# Crystals of space group I4_1/a: calculated minimum direct gap, lattice parameter a and effective electron mass

Calculations with Quantum ESPRESSO at the PBE level yielded the minimum direct gap, lattice parameter a and effective electron mass reported below for 7 crystals of space group I4_1/a.

| crystal | minimum direct gap (eV) | a (Å) | electron mass (mₑ) |
|---|---|---|---|
| ZrHfO4 | 4.43 | 5.108 | 0.9 |
| ZrGeO4 | 3.87 | 4.912 | 0.8 |
| NbAlO4 | 3.06 | 4.791 | 1.8 |
| BiVO4 | 2.24 | 5.166 | 1.1 |
| Li4PH | 1.67 | 5.320 | 0.4 |
| Li4AsH | 1.43 | 5.385 | 0.3 |
| MgCu2O4 | 0.73 | 5.443 | 2.4 |

The largest lattice parameter a in the table is found for MgCu2O4, at 5.443 Å, and the smallest for NbAlO4, at 4.791 Å. In general, a larger minimum direct gap goes along with a smaller lattice parameter a in this set. This trend does not hold for every pair, however. Of ZrHfO4 and NbAlO4, ZrHfO4 has the larger minimum direct gap (4.43 eV against 3.06 eV), yet its lattice parameter a (5.108 Å) is larger than that of NbAlO4 (4.791 Å).